Below are 13 crystals of space group P-3m1 with their band gaps, calculated with HSE06@PBE using GPAW 26.7.0. The structures come from an earlier relaxation with PBEsol. Mean atomic masses were taken from the formulas rather than calculated.

```
crystal     mean atomic mass (u)  band gap (eV)
KAlMo2O8                    32.2           5.75
CsAlMo2O8                   40.0           5.74
La2O3                       65.2           5.72
CsMo2BO8                    38.6           5.15
Ba3SrNb2O9                  55.3           4.90
Rb2PdC2                     60.3           2.50
Be2CdN2                     31.7           2.47
K2PdC2                      41.7           2.31
CsAu3Se2                   147.0           2.10
RbAu3Se2                   139.1           1.67
Cs4AuRhC4                   88.0           1.59
KAu3Se2                    131.3           1.43
Sr2CaBi2                   126.7           0.65
```

- As a rule, a larger band gap comes with a lower mean atomic mass here, with some exceptions.
- Compare La2O3 and Be2CdN2. The band gap is 5.72 eV for La2O3 and 2.47 eV for Be2CdN2, so La2O3 has the larger band gap. Still, its mean atomic mass of 65.2 u is higher than the 31.7 u of Be2CdN2.
- Here is a series in which a single element moves down its group: KAu3Se2 1.43 eV, RbAu3Se2 1.67 eV, CsAu3Se2 2.10 eV. The band gap goes up at every step.
- Averaged over the 5 crystals that contain oxygen, the band gap is 5.45 eV. For the others it is 1.84 eV.
- The band gap is largest for KAlMo2O8 (5.75 eV) and smallest for Sr2CaBi2 (0.65 eV).